Calculated formation energy and mean nearest-neighbour distance for crystals that contain lanthanum

Calculated with PBE in VASP 6.6.1, the formation energy and mean nearest-neighbour distance of 13 crystals that contain lanthanum are collected in the table below.

```
crystal,structure,formation energy (eV/atom),mean nearest-neighbour distance (Å)
LaFeBiO,P4/nmm,-1.477,2.557
LaNdBi2,R-3m,-0.990,3.301
BaLaBi2Sb2,Cm,-0.606,3.201
LaVGe3,P6_3/mmc,-0.573,2.670
LaGdCu2O4,C2/m,-2.342,1.963
La2HfTe2N2,P-6m2,-0.999,2.584
LaTl3,Cu3Au type,-0.344,3.466
LaScCrGa6,F-43m,-0.396,2.635
LaLuAl2O6,P-3m1,-3.181,1.952
La2TiVO6,P4/mmm,-3.056,2.121
La4P2O3,P-6m2,-2.388,2.575
LaHf3Bi5,P-62m,0.271,2.884
La3AlGa2O9,P-3m1,-2.849,2.086
```

In most cases, the crystals whose formation energy is higher also have a larger mean nearest-neighbour distance. Compared with LaNdBi2, LaScCrGa6 has the higher formation energy (−0.396 eV/atom against −0.990 eV/atom), yet its mean nearest-neighbour distance, at 2.635 Å against 3.301 Å, is smaller.

A further exception is LaGdCu2O4: its formation energy of −2.342 eV/atom is higher than the −3.056 eV/atom of La2TiVO6, yet its mean nearest-neighbour distance, 1.963 Å, is smaller than that of La2TiVO6 (2.121 Å). A similar formation energy does not imply a similar mean nearest-neighbour distance: LaNdBi2 and La2HfTe2N2 have −0.990 eV/atom and −0.999 eV/atom, but 3.301 Å and 2.584 Å.